Calculations with PBEsol, run in VASP 6.6.1, provide the lattice parameter a, density and formation energy of the 9 crystals with the antifluorite structure listed below. The mean atomic mass is obtained from the formula, not from the computational results.

| crystal | a (Å) | density (g/cm³) | mean atomic mass (u) | formation energy (eV/atom) |
|---|---|---|---|---|
| Cu2Ru | 5.651 | 8.4 | 76.05 | 1.00 |
| Ta2Ni | 5.880 | 13.7 | 140.20 | 0.35 |
| Zn2Pb | 6.519 | 8.1 | 112.65 | 0.33 |
| Ta2Co | 5.869 | 13.8 | 140.28 | 0.28 |
| Rh2Bi | 6.123 | 12.0 | 138.27 | 0.17 |
| Ag2S | 6.087 | 7.3 | 82.60 | 0.02 |
| Ti2Ru | 5.937 | 6.2 | 65.60 | -0.07 |
| Mg2Sb | 6.853 | 3.5 | 56.79 | -0.15 |
| Cs2Se | 8.302 | 4.0 | 114.93 | -1.10 |

A larger lattice parameter a is usually accompanied by a lower formation energy in this table. Not every pair follows the trend. Zn2Pb, whose lattice parameter a is larger than that of Ti2Ru (6.519 Å versus 5.937 Å), has a formation energy of 0.33 eV/atom, which is higher than the -0.07 eV/atom found for Ti2Ru.